Calculations with SCAN in VASP 6.6.1 supply the band gaps of the 8 crystals of space group Pmc2_1 shown below. Before these calculations, each structure was relaxed with PBE. The mean atomic mass is not a calculated result. It follows directly from the formula.

```
crystal,mean atomic mass (u),band gap (eV)
GaAlN2,31,3.3
BiSbS3,85,1.4
BiSbSe3,114,0.9
BiSbTe3,143,0.4
VPdSi2,53,0.0
PdPtGe2,112,0.0
CoPdSi2,55,0.0
PdPtSiGe,101,0.0
```

- Here is a simple series: BiSbS3 1.4 eV, BiSbSe3 0.9 eV, BiSbTe3 0.4 eV. Going down the group, the band gap decreases every time.
- Look at the mean atomic mass and band gap columns side by side. No clear trend appears in this set.
- Look at the 4 crystals that contain palladium. On average their band gap is 0.0 eV. For all the others it is 1.5 eV.